### Table of computed outward shift of the neighbours, maximum gap near the Fermi level and defect formation energy for point defects in crystals that contain oxygen

The following table presents the outward shift of the neighbours, maximum gap near the Fermi level and defect formation energy of 7 point defects in crystals that contain oxygen, as calculated with PBE using VASP.

| crystal | crystal structure | defect | mean outward shift of neighbours (Å) | max. gap near the Fermi level (eV) | defect formation energy (eV) |
|---|---|---|---|---|---|
| ScAlO3 | C2/m | O vacancy (4-fold site), cell of 29 atoms | -0.057 | 2.04 | 6.502 |
| Mg5ZnO6 | P-6m2 | O vacancy (site 1 of 4), cell of 35 atoms | 0.020 | 1.37 | 6.331 |
| MgCr2O4 | I4_1/amd | Mg vacancy, cell of 27 atoms | 0.100 | 1.48 | 5.142 |
| Sr2HfTiO6 | I4/m | Hf-on-Ti antisite, cell of 40 atoms | 0.070 | 2.79 | -1.053 |
| WMoO6 | P4mm | O vacancy (next to 1 W), −1.5% biaxial strain in the (001) plane, cell of 31 atoms | 0.598 | 0.38 | 3.097 |
| HfO2 | I4_1/amd | O vacancy, cell of 29 atoms | -0.010 | 2.92 | 6.658 |
| TiSiO4 | I-4m2 | Si-on-Ti antisite, −1.5% biaxial strain in the (001) plane, cell of 24 atoms | -0.162 | 3.68 | 1.095 |

The maximum gap near the Fermi level ranges from 0.38 eV for the O vacancy in WMoO6 to 3.68 eV for the Si-on-Ti antisite in TiSiO4. The table shows a tendency for the outward shift of the neighbours to decrease as the maximum gap near the Fermi level increases, such that crystals with a larger maximum gap near the Fermi level mostly have a smaller outward shift of the neighbours. The Mg vacancy in MgCr2O4 and the O vacancy in Mg5ZnO6 do not follow the tendency. The maximum gap near the Fermi level is 1.48 eV for the Mg vacancy in MgCr2O4 and 1.37 eV for the O vacancy in Mg5ZnO6, so larger for the Mg vacancy in MgCr2O4, while the outward shift of the neighbours of the Mg vacancy in MgCr2O4 (0.100 Å) is larger than that of the O vacancy in Mg5ZnO6 (0.020 Å). Only neutral defects are considered, and the energies assume that atoms are exchanged with the pure elements.